Crystals that contain molybdenum and their calculated maximum atomic spin moments

The following table summarizes the maximum atomic spin moments of 11 crystals that contain molybdenum, as calculated with VASP at the LAK level. The crystal structures had been relaxed beforehand with PBE. The mean atomic mass is included for reference and is derived from the chemical formula rather than from the calculations.

| crystal | mean atomic mass (u) | max. spin moment of an atom (μB) |
|---|---|---|
| Ba2FeMoO6 (Fm-3m) | 52.24 | 3.95 |
| MnMoB2 (I4_1md) | 43.13 | 2.96 |
| FeNi2Mo2 (C2/m) | 73.03 | 2.85 |
| KTl2MoF6 (Fm-3m) | 65.78 | 2.60 |
| KIn2MoF6 (Fm-3m) | 47.87 | 2.59 |
| CrMoC2 (P4/mmm) | 42.99 | 2.44 |
| HfTiWMoO8 (Pmmm) | 52.84 | 1.89 |
| Sr2TiMoS6 (I4/m) | 51.14 | 1.63 |
| ZrTi2MoO8 (C222) | 34.24 | 1.55 |
| NbVMo2O10 (P4mm) | 35.41 | 0.85 |
| Zr2InMo2Te8 (Imm2) | 116.15 | 0.35 |

Within this set, the maximum atomic spin moment and the mean atomic mass appear to be unrelated. The maximum atomic spin moment ranges from 0.35 μB for Zr2InMo2Te8 to 3.95 μB for Ba2FeMoO6.